The table lists the mean nearest-neighbour distance, band gap and density of 12 crystals that contain potassium, calculated with PBE in VASP.

| crystal | mean nearest-neighbour distance (Å) | band gap (eV) | density (g/cm³) |
|---|---|---|---|
| KNbO3 (R-3) | 2.07 | 3.96 | 3.812 |
| KLaNb2O6 (P4/mmm) | 2.18 | 0.00 | 5.730 |
| KCu4As2 (R-3m) | 2.60 | 0.00 | 5.674 |
| K2FeAgF6 (Fm-3m) | 2.23 | 0.51 | 3.577 |
| KNaSe (half-Heusler) | 3.18 | 2.02 | 2.359 |
| KFeF3 (cubic perovskite) | 2.25 | 0.00 | 3.506 |
| KLaRu2Se6 (P4/mmm) | 2.65 | 0.00 | 5.848 |
| K3SbS4 (Cmc2_1) | 2.69 | 2.17 | 2.476 |
| KRhO2 (R-3m) | 2.24 | 1.26 | 5.559 |
| K4Bi2O5 (Amm2) | 2.32 | 0.00 | 4.282 |
| K2NbAgS4 (Fddd) | 2.61 | 2.16 | 2.915 |
| KNaNiF4 (I4mm) | 2.14 | 1.74 | 3.221 |

Mean band gap: 2.04 eV for the 3 crystals that contain niobium, 0.86 eV for the rest. Crystals with a larger band gap mostly have a lower density. This does not hold for KRhO2 and KFeF3. The band gap of KRhO2, 1.26 eV, exceeds the 0.00 eV of KFeF3, but the density of KRhO2 is higher: 5.559 g/cm³ against 3.506 g/cm³. PBE band gaps: usually smaller than measured. Whether each of these crystals can actually be made is not established by the calculations, and some are known only on paper.